## Substitution energy, change in volume per atom and distance to the site's neighbours for a set of gallium-doped crystals

Here are calculated values for 14 gallium-doped crystals, covering substitution energy, change in volume per atom and distance to the site's neighbours, obtained with PBEsol using VASP 6.6.1.

```
crystal    crystal structure                                                                defect  substitution energy (eV)  change in volume (%)  mean distance to neighbours (Å)
B2PN                     R3m                                            Ga-doped, cell of 52 atoms                     4.353                   2.7                             1.86
GeNi2O4               spinel                                            Ga-doped, cell of 28 atoms                    -0.164                  -0.3                             1.88
SnSb               rock salt                                            Ga-doped, cell of 32 atoms                     0.359                  -1.0                             2.97
NaAlSi                P4/nmm  Ga-doped, +0.75% biaxial strain in the (001) plane, cell of 24 atoms                     0.198                   0.0                             2.58
Cr2AlC              P6_3/mmc                                            Ga-doped, cell of 32 atoms                     0.079                  -0.1                             2.72
Si4GeSnN8                 Pm                                            Ga-doped, cell of 28 atoms                     3.702                   2.3                             1.87
W3Si5Ge                   Cm                                            Ga-doped, cell of 27 atoms                     0.595                   0.6                             2.65
Al4CuPt                 R-3m                                            Ga-doped, cell of 24 atoms                     0.174                   0.0                             2.74
Si4Ge                   R-3m                                            Ga-doped, cell of 30 atoms                     0.461                   0.0                             2.38
In2AsP                   R3m                                            Ga-doped, cell of 28 atoms                    -0.290                  -1.7                             2.44
ZnS                      R3m                                            Ga-doped, cell of 32 atoms                     1.579                   1.3                             2.43
Ge2SiN4                 Imma                                            Ga-doped, cell of 28 atoms                     3.565                   2.0                             2.03
CoNiSi4                 Pmmn                                            Ga-doped, cell of 24 atoms                     0.535                   1.0                             2.55
Al2InN3                 P3m1                                            Ga-doped, cell of 36 atoms                     1.719                   0.4                             1.98
```

Looking at the change in volume per atom, the extremes are Ga-doped B2PN at 2.7 % and Ga-doped In2AsP at -1.7 %. There is a general tendency for the substitution energy to be higher where the change in volume per atom is larger, with some exceptions. This does not hold for Ga-doped Cr2AlC and Ga-doped SnSb: the change in volume per atom of Ga-doped Cr2AlC is larger (-0.1 % compared with -1.0 %), but its substitution energy is lower, 0.079 eV against 0.359 eV. The 4 crystals that contain nitrogen have a mean change in volume per atom of 1.9 %, against 0.0 % for the rest. All defects here are neutral, with energies given for atoms exchanged with the pure elements.